Results for single layers: work function and maximum atomic spin moment

Calculated values of work function and maximum atomic spin moment for 12 single layers are given below. All runs used PBE in CP2K.

```
crystal      work function (eV)  max. spin moment of an atom (μB)
NiBiSbTe4                   4.2                               0.9
VSnS4                       6.3                               1.1
NiPSe3                      4.9                               1.1
VSnSe2S2                    5.8                               1.3
HfVS4                       6.0                               1.3
NbVS4                       6.2                               1.4
V2PtSnSe4S4                 5.7                               1.5
MnSe                        4.5                               1.7
VCl3                        5.9                               2.2
CrPTe4                      4.9                               3.3
MnSbSe3                     4.9                               3.5
MnPSe3                      5.1                               4.7
```

No clear relation between the work function and the maximum atomic spin moment was seen in this table. At the top of the range for work function stood VSnS4 with 6.3 eV, and at the bottom stood NiBiSbTe4 with 4.2 eV.